The data cover 8 crystals of two elements. Their effective hole mass and elastic constant C33 were computed in VASP at the r2SCAN level. The mean atomic mass is not a result of the calculations. It follows from the formula.

```
crystal  structure  hole mass (mₑ)  C33 (GPa)  mean atomic mass (u)
BP        wurtzite            0.34     481.46                 20.89
SiGe      wurtzite            0.19     209.19                 50.36
Si13Ge          R3            0.21     204.76                 31.27
Si7Ge        P-4m2            0.21     164.09                 33.65
Bi2O3        P-3m1            1.02     148.66                 93.19
BeTe      wurtzite            0.36     140.17                 68.31
GeS2        P3_121            1.21      98.18                 45.58
CdSe      wurtzite            0.28      82.36                 95.69
```

The elastic constant C33 mostly falls as the mean atomic mass rises. Crystals with a higher mean atomic mass usually show a lower elastic constant C33. SiGe and Si7Ge go against this tendency. SiGe has the higher mean atomic mass of the two (50.36 u against 33.65 u). Yet its elastic constant C33 is higher (209.19 GPa against 164.09 GPa). The elastic constant C33 ranges from 82.36 GPa for CdSe to 481.46 GPa for BP.